# Computed electron affinity, ionisation energy and minimum direct gap of selected films with (11-20) faces that contain sulfur

The table lists the electron affinity, ionisation energy and minimum direct gap of 10 films with (11-20) faces that contain sulfur. All values were calculated with r2SCAN in the unnamed code. Structures were not relaxed in this step. They had been relaxed beforehand with PBE.

```
crystal,crystal structure,film,electron affinity (eV),ionisation energy (eV),minimum direct gap (eV)
Sn4PbTe2S3(11-20),R3m,6.5 Å,3.885,4.48,0.704
MgZn3Se2S2(11-20),P3m1,10.0 Å,3.465,6.15,2.690
Pb4SeS3(11-20),R-3m,10.7 Å,4.155,4.58,0.426
CdHgS2(11-20),P3m1,8.4 Å,4.550,6.19,1.639
Cd4SeS3(11-20),P3m1,10.6 Å,4.243,6.20,1.958
Cd3TeS2(11-20),P-3m1,8.0 Å,4.592,5.27,0.674
RbLuSO(11-20),R3m,3.7 Å,1.686,5.03,3.342
CdPbSeS(11-20),R3m,4.2 Å,3.282,5.51,2.260
Pb4TeSeS2(11-20),R3m,4.4 Å,3.159,5.03,1.876
Zn3CdS4(11-20),P3m1,9.8 Å,3.771,6.39,2.623
```

The minimum direct gap ranges from 0.426 eV for Pb4SeS3(11-20) to 3.342 eV for RbLuSO(11-20). The electron affinity and the minimum direct gap tend to move in opposite directions. This holds for most entries.

An exception appears with Zn3CdS4(11-20) and Pb4TeSeS2(11-20). With 3.771 eV, Zn3CdS4(11-20) has the larger electron affinity, while Pb4TeSeS2(11-20) has 3.159 eV. The minimum direct gap of Zn3CdS4(11-20), 2.623 eV, is larger than the 1.876 eV of Pb4TeSeS2(11-20). CdHgS2(11-20) and Pb4SeS3(11-20) likewise contradict the tendency. Of the two, CdHgS2(11-20) has the larger electron affinity (4.550 eV versus 4.155 eV). The minimum direct gap of CdHgS2(11-20) (1.639 eV) is still larger than that of Pb4SeS3(11-20) (0.426 eV). Split the table into the 3 crystals that contain tellurium and the others. The mean minimum direct gap is 1.085 eV in the first group. It is 2.134 eV in the second.